**Table of work function and maximum atomic spin moment, films that contain cobalt**

We calculated work function and maximum atomic spin moment for 9 films that contain cobalt. The runs used PW91 in SIESTA. Results are in the table. All geometries come from a prior relaxation with PBEsol.

| crystal | crystal structure | film | work function (eV) | max. spin moment of an atom (μB) |
|---|---|---|---|---|
| Mn2CoNi(110) | P4/mmm | 8.1 Å | 4.40 | 3.602 |
| KMnCoAs2(100) | I-4m2 | 3.8 Å | 4.09 | 3.548 |
| Fe2CoRh(110) | P4/mmm | 8.2 Å | 4.57 | 3.078 |
| FeCoNi2(110) | Pmmm | 4.0 Å | 4.87 | 2.905 |
| CoNiPt2(110) | Pmmm | 8.6 Å | 5.26 | 1.998 |
| CoCuAg2(010) | C2/m | 4.0 Å | 4.16 | 1.852 |
| CoIr2(0001) | CdI2 type | 12.7 Å | 5.27 | 1.619 |
| TiGaCo2(110) | – | 8 Å, Ga at the surface | 4.63 | 0.473 |
| BaCo2As2(101) | I4/mmm | 7.4 Å | 3.45 | 0.004 |

The maximum atomic spin moment of Mn2CoNi(110) is the largest in the set (3.602 μB). The maximum atomic spin moment of BaCo2As2(101) is the smallest (0.004 μB). In this table the maximum atomic spin moment and the work function show no clear relation.